We consider 8 crystals that contain cobalt. Their elastic constant C44 and maximum atomic spin moment were calculated at the PBE level with VASP 6.6.1 and are listed in the table.

```
crystal     structure  C44 (GPa)  max. spin moment of an atom (μB)
MnCo2Si       Heusler        144                              2.99
Fe2Co2NiPt     P4/mmm        117                              2.77
CoNiPd           I4mm        111                              1.85
CoAg        CsCl type         99                              1.75
AlCoAgRu        F-43m         82                              1.37
Ta2CoMo       Heusler         89                              0.97
TiVMnCo          P4mm         68                              0.84
Al2CoPt        P4/mmm        104                              0.78
```

Among these crystals, MnCo2Si has the highest elastic constant C44, 144 GPa, and TiVMnCo the lowest, 68 GPa. The elastic constant C44 and the maximum atomic spin moment broadly rise together: a higher elastic constant C44 usually goes with a larger maximum atomic spin moment. Al2CoPt runs against this trend. Its elastic constant C44 is higher than that of AlCoAgRu (104 GPa against 82 GPa), yet its maximum atomic spin moment is smaller (0.78 μB against 1.37 μB).